Listed below are 15 phosphorus-doped crystals. For each, the substitution energy and maximum gap near the Fermi level were obtained by calculation with PBE in GPAW.

```
crystal,crystal structure,defect,substitution energy (eV),max. gap near the Fermi level (eV)
Si,diamond,"P-doped, cell of 32 atoms",0.231,0.595
TeSe5,P1,"P-doped, cell of 30 atoms",0.641,0.584
BiSb3Te6,–,"P-doped, sheet, cell of 20 atoms",1.216,0.774
Zn5HgSe3S3,P3m1,"P-doped, cell of 36 atoms",1.471,0.660
Al2SeS,–,"P-doped, sheet, cell of 36 atoms",1.796,1.210
SiC,I-4m2,"P-doped, +1% biaxial strain in the (001) plane, cell of 32 atoms",1.906,0.837
Zn4SeS3,Amm2,"P-doped, cell of 32 atoms",1.958,1.454
Cd2SeS,R3m,"P-doped, cell of 28 atoms",2.088,0.552
Zn2SeS,P6_3mc,"P-doped, cell of 32 atoms",2.095,1.321
Zn6SeS5,Cm,"P-doped, cell of 24 atoms",2.219,1.535
MgHgS2,R3m,"P-doped, cell of 28 atoms",2.746,0.798
Sr2SeS,P4/mmm,"P-doped, cell of 32 atoms",3.115,1.996
RbNaH2O2,Pm,"P-doped, +1% biaxial strain in the (001) plane, cell of 36 atoms",4.202,1.585
SnSiO4,C222_1,"P-doped, cell of 24 atoms",4.421,1.257
ZrHfSi2O8,I-4,"P-doped, cell of 24 atoms",7.842,1.314
```

Crystals with a larger maximum gap near the Fermi level tend to have a higher substitution energy as well. A counterexample is provided by P-doped BiSb3Te6 and P-doped Cd2SeS. The maximum gap near the Fermi level is 0.774 eV for P-doped BiSb3Te6 and 0.552 eV for P-doped Cd2SeS, so that of P-doped BiSb3Te6 is larger. The substitution energy is 1.216 eV for P-doped BiSb3Te6 and 2.088 eV for P-doped Cd2SeS, so that of P-doped BiSb3Te6 is lower. With respect to the maximum gap near the Fermi level, the extremes are P-doped Sr2SeS at 1.996 eV and P-doped Cd2SeS at 0.552 eV.